**Crystals that contain mercury: calculated formation energy and volume per atom**

The formation energy and volume per atom shown in the table for 9 crystals that contain mercury are not measured but computed, using r2SCAN as implemented in VASP 6.6.1. The mean atomic mass requires no calculation of the crystal at all, since it follows from the formula.

```json
[
  {"crystal": "Hg2TeSe (R-3m)", "formation energy (eV/atom)": -0.0602, "volume per atom (Å³)": 26.1, "mean atomic mass (u)": 151.94},
  {"crystal": "Hg5TeSe4 (I-4m2)", "formation energy (eV/atom)": -0.2243, "volume per atom (Å³)": 30.8, "mean atomic mass (u)": 144.64},
  {"crystal": "HgPbTe2 (R-3m)", "formation energy (eV/atom)": -0.2408, "volume per atom (Å³)": 31.4, "mean atomic mass (u)": 165.75},
  {"crystal": "HgCdTe2 (P-4m2)", "formation energy (eV/atom)": -0.3744, "volume per atom (Å³)": 35.4, "mean atomic mass (u)": 142.05},
  {"crystal": "MgCd4HgS6 (Cm)", "formation energy (eV/atom)": -0.8375, "volume per atom (Å³)": 25.1, "mean atomic mass (u)": 72.24},
  {"crystal": "HgGeO3 (R32)", "formation energy (eV/atom)": -1.0794, "volume per atom (Å³)": 11.8, "mean atomic mass (u)": 64.24},
  {"crystal": "Cs2HgO2 (I4/mmm)", "formation energy (eV/atom)": -1.1581, "volume per atom (Å³)": 28.6, "mean atomic mass (u)": 99.68},
  {"crystal": "Hg2SiH2O5 (Imm2)", "formation energy (eV/atom)": -1.2789, "volume per atom (Å³)": 14.4, "mean atomic mass (u)": 51.13},
  {"crystal": "Ba2HgGeO5 (Pmm2)", "formation energy (eV/atom)": -1.8780, "volume per atom (Å³)": 17.3, "mean atomic mass (u)": 69.76}
]
```

HgCdTe2 stands out with a volume per atom of 35.4 Å³, the largest in the table, while the volume per atom of HgGeO3, at 11.8 Å³, is the smallest. If we order the crystals by volume per atom, we see that those with a larger volume per atom mostly also have a higher mean atomic mass, though not in every case. HgCdTe2 and Hg2TeSe run against this tendency. HgCdTe2 has the larger volume per atom (35.4 Å³ against 26.1 Å³), while its mean atomic mass of 142.05 u is lower than the 151.94 u of Hg2TeSe. If we separate out the 4 crystals that contain oxygen, their mean volume per atom is 18.0 Å³, while the others average 29.8 Å³.